Calculated formation energy and mean nearest-neighbour distance of crystals of space group P3m1

Listed below are the calculated formation energy and mean nearest-neighbour distance of 16 crystals of space group P3m1. All values come from MACE-MPA-0 calculations carried out in MACE.

```
crystal      formation energy (eV/atom)  mean nearest-neighbour distance (Å)
SiGePbC                          0.5969                               2.1149
Si8GeSn2C5                       0.5511                               2.0479
Pt5Rh2Ru7                        0.0129                               2.6530
Al3Ga4InSb8                     -0.1615                               2.6928
Co5Ni3SiGe3                     -0.2285                               2.3590
NiPtRuSi6                       -0.3733                               2.3955
KLaMgH6                         -0.4088                               2.0707
ZnPb3Se2S2                      -0.4375                               2.6815
TiTaMoC3                        -0.5211                               2.1814
Zn7HgS8                         -0.7165                               2.3718
HfWN                            -0.7280                               2.1677
YAlInN3                         -0.7426                               2.2425
Ti3Al2MoN2                      -0.9887                               2.2633
Zn2Cd3CuO6                      -1.1319                               2.0602
Mg2ZnS3                         -1.2053                               2.4092
Hf5NbC3N3                       -1.3730                               2.2701
```

- Of all crystals listed, SiGePbC has the highest formation energy (0.5969 eV/atom), while Hf5NbC3N3 has the lowest (-1.3730 eV/atom).
- The mean nearest-neighbour distance and the formation energy show no clear relation in this table.
- For the 3 crystals that contain germanium, the formation energy averages 0.3065 eV/atom. The other crystals average -0.6750 eV/atom.
- Although the mean nearest-neighbour distance of Si8GeSn2C5 (2.0479 Å) is close to that of Zn2Cd3CuO6 (2.0602 Å), their formation energy differs clearly: 0.5511 eV/atom against -1.1319 eV/atom.